# Calculated effective electron mass and minimum direct gap for crystals that contain barium

For 11 crystals that contain barium, we calculated the effective electron mass and minimum direct gap with vdW-DF-cx in SIESTA, and the results are listed in the table.

| crystal | structure | electron mass (mₑ) | minimum direct gap (eV) |
|---|---|---|---|
| BaO | P4/nmm | 0.669 | 3.366 |
| BaSrTi2O6 | Amm2 | 0.610 | 2.211 |
| BaO2 | I4/mmm | 0.543 | 2.324 |
| Ba2S3 | I4_1md | 0.605 | 1.294 |
| BaCaSn2O6 | P4mm | 0.164 | 0.813 |
| BaTiO3 | cubic perovskite | 0.561 | 1.909 |
| BaSrF4 | P4/nmm | 0.499 | 6.796 |
| BaZrO3 | cubic perovskite | 0.480 | 3.332 |
| BaTiO3 | P4mm | 0.590 | 2.180 |
| Ba2CuO2F | R-3m | 0.904 | 2.389 |
| BaSrHf2O6 | P4/mmm | 0.459 | 3.857 |

Of all the crystals listed, Ba2CuO2F has the largest effective electron mass (0.904 mₑ) and BaCaSn2O6 the smallest (0.164 mₑ). For this set of crystals, minimum direct gap and effective electron mass appear to be unrelated. A word of caution: whether all of these crystals can be made is not something these calculations reveal. Some exist only on paper.